Change in volume per atom, distance to the site's neighbours and maximum gap near the Fermi level across point defects in crystals that contain yttrium

This brief covers 9 point defects in crystals that contain yttrium. For each, it gives change in volume per atom, distance to the site's neighbours and maximum gap near the Fermi level. The values come from PBEsol calculations run in VASP.

| crystal | crystal structure | defect | change in volume (%) | mean distance to neighbours (Å) | max. gap near the Fermi level (eV) |
|---|---|---|---|---|---|
| YSc2AlN4 | C2 | 25% Ge | 0.01 | 2.17 | 0.234 |
| YSc3Al2N6 | Pmm2 | 8.33% O | -0.43 | 2.24 | 0.535 |
| YSc2InN4 | R3m | 12.5% Mg, −2.4% biaxial strain in the (0001) plane | -0.08 | 2.26 | 0.615 |
| LaYO3 | P3m1 | 16.7% Ca | 0.58 | 2.29 | 4.100 |
| YTaO4 | P2_1 | La-doped, cell of 24 atoms | 1.60 | 2.41 | 2.889 |
| YSc5GaN7 | Cm | 7.14% S | 3.18 | 2.43 | 0.207 |
| Y3Sc3InN7 | R3m | Pb-doped, cell of 42 atoms | 1.60 | 2.45 | 0.541 |
| CaY2Te2Se2 | P2/m | As-doped, cell of 28 atoms | 0.27 | 2.85 | 0.321 |
| YSb | zinc blende | Ca-doped, cell of 32 atoms | 0.59 | 3.11 | 1.342 |

The distance to the site's neighbours and the maximum gap near the Fermi level show no clear relation in this table. La-doped YTaO4 and YSc5GaN7 with 7.14% S have nearly the same distance to the site's neighbours: 2.41 Å and 2.43 Å. Their maximum gaps near the Fermi level differ clearly: 2.889 eV and 0.207 eV. Of the crystals listed, 5 contain scandium. On average, their maximum gap near the Fermi level is 0.426 eV. For the others it is 2.163 eV.